# Calculated minimum direct gap and elastic constant C12 of crystals that contain silicon

In the table, 10 crystals that contain silicon are listed together with their minimum direct gap and elastic constant C12, obtained from r2SCAN+D3(BJ) calculations performed in VASP 6.6.1.

```
crystal               minimum direct gap (eV)  C12 (GPa)
SiO2 (CdI2 type)                        7.480      123.4
SiC (zinc blende)                       5.074      137.5
Mg2Si (antifluorite)                    2.495       25.5
SiS2 (CdI2 type)                        2.348       46.1
SiS2 (P4_2/nmc)                         2.336       -9.0
SiSe2 (CdI2 type)                       1.482       39.4
MgSiAs2 (I-42d)                         1.477       48.6
Ca2Si (antifluorite)                    0.761       15.3
Sr2Si (antifluorite)                    0.507       13.0
Ba2Si (antifluorite)                    0.166        9.1
```

Of the crystals listed, SiC has the highest elastic constant C12, 137.5 GPa, and SiS2 (P4_2/nmc) has the lowest elastic constant C12, -9.0 GPa. When the crystals are compared in pairs, the one with the higher elastic constant C12 usually also has the larger minimum direct gap.

This does not hold for MgSiAs2 compared with Mg2Si. With a higher elastic constant C12, 48.6 GPa versus 25.5 GPa, MgSiAs2 nonetheless has a smaller minimum direct gap, 1.477 eV versus 2.495 eV. A further exception is found for Ca2Si and SiS2 (P4_2/nmc): Ca2Si has the higher elastic constant C12 (15.3 GPa against -9.0 GPa), yet its minimum direct gap is smaller than that of SiS2 (P4_2/nmc) (0.761 eV against 2.336 eV). In SiO2 123.4 GPa, SiS2 (CdI2 type) 46.1 GPa, SiSe2 39.4 GPa, where one element is exchanged for successive members of the same group, the elastic constant C12 drops from each compound to the next.